## Worked example with crystals of four elements: shear modulus and longitudinal speed of sound

In this example, UPET and PET-OMat-S were used to calculate the shear modulus and longitudinal speed of sound for 12 crystals of four elements, and the results are collected in the table below. Unlike the other columns, the mean atomic mass comes from the formula alone, not from the calculations.

\begin{tabular}{lrrrr}
\hline
crystal & structure & shear modulus (GPa) & mean atomic mass (u) & longitudinal speed of sound (km/s) \\
\hline
ScAlGaN3 & I4mm & 141.68 & 31 & 8.89 \\
ZrHf6TiN8 & Fm-3m & 137.46 & 83 & 6.03 \\
ZrCo6Si4Ge2 & P3m1 & 114.76 & 54 & 6.88 \\
CoW2Si3Ge3 & I4mm & 71.99 & 81 & 5.32 \\
Si2GeSnC2 & Imm2 & 61.72 & 45 & 6.00 \\
Ba2MnMoO6 & Fm-3m & 60.34 & 52 & 5.70 \\
CoNi2PtSi2 & P3m1 & 57.00 & 71 & 5.35 \\
Ni2Pt4SiGe2 & Amm2 & 46.50 & 119 & 4.15 \\
Co3NiCu8Ag4 & P3m1 & 46.07 & 73 & 4.58 \\
Al2Ga3InP6 & P-4m2 & 44.95 & 47 & 6.12 \\
Ti3NbSi2Ge2 & Pmmm & 41.12 & 55 & 5.62 \\
Mg3Zn3Se4S2 & P-4m2 & 21.88 & 54 & 4.70 \\
\hline
\end{tabular}

As a general pattern, the mean atomic mass tends to be lower where the longitudinal speed of sound is higher. Some crystals may not follow it. Looking closely, ZrHf6TiN8 and Mg3Zn3Se4S2 do not fit the pattern. The longitudinal speed of sound is 6.03 km/s for ZrHf6TiN8 and 4.70 km/s for Mg3Zn3Se4S2, while the mean atomic mass is 83 u for ZrHf6TiN8 and 54 u for Mg3Zn3Se4S2, so the mean atomic mass of ZrHf6TiN8 is higher.